Transverse speed of sound and formation energy for crystals that contain cobalt, as calculated

Calculations with PBEsol in GPAW give the transverse speed of sound and formation energy for the 8 crystals that contain cobalt in the table below.

| crystal | transverse speed of sound (km/s) | formation energy (eV/atom) |
|---|---|---|
| Nb4Co4Si3Ge (P-43m) | 3.953 | -0.6740 |
| ZrCoAs (half-Heusler) | 3.403 | -0.9431 |
| MnCo2Ge (Heusler) | 3.397 | -0.2582 |
| Al2CoAg (P4/mmm) | 3.004 | -0.3489 |
| Fe2CoRh (Heusler) | 2.918 | 0.0246 |
| AlGaCo (half-Heusler) | 2.868 | -0.2304 |
| CoNiPt2 (I4/mmm) | 2.670 | -0.0771 |
| CoCu3 (Cu3Au type) | 2.518 | 0.1888 |

- The transverse speed of sound ranges from 2.518 km/s for CoCu3 up to 3.953 km/s for Nb4Co4Si3Ge.
- The formation energy and the transverse speed of sound tend to move in opposite directions: crystals with a higher formation energy usually have a lower transverse speed of sound.
- Nb4Co4Si3Ge and ZrCoAs go against this. Although Nb4Co4Si3Ge has the higher formation energy of the two (-0.6740 eV/atom and -0.9431 eV/atom), its transverse speed of sound of 3.953 km/s is higher than the 3.403 km/s of ZrCoAs.